The table lists the density and volume per atom of 10 crystals of space group P6_3/mmc, calculated with RPBE in the unnamed code.

| crystal | density (g/cm³) | volume per atom (Å³) |
|---|---|---|
| Sr | 2.48 | 58.55 |
| Ca | 1.49 | 44.57 |
| Pb | 10.36 | 33.21 |
| Lu | 9.51 | 30.56 |
| In | 6.62 | 28.82 |
| Hf | 12.72 | 23.30 |
| Nb | 8.11 | 19.02 |
| W | 18.27 | 16.71 |
| Cu | 8.51 | 12.40 |
| Be | 1.85 | 8.11 |

In this set, the density does not follow the volume per atom in any clear way. To get density, divide the mean atomic mass in u by the volume per atom in Å³ and multiply by 1.6605. The result is in g/cm³. The highest density in the table belongs to W (18.27 g/cm³), the lowest to Ca (1.49 g/cm³).

RPBE usually gives volumes slightly larger than measured, and so densities slightly too low.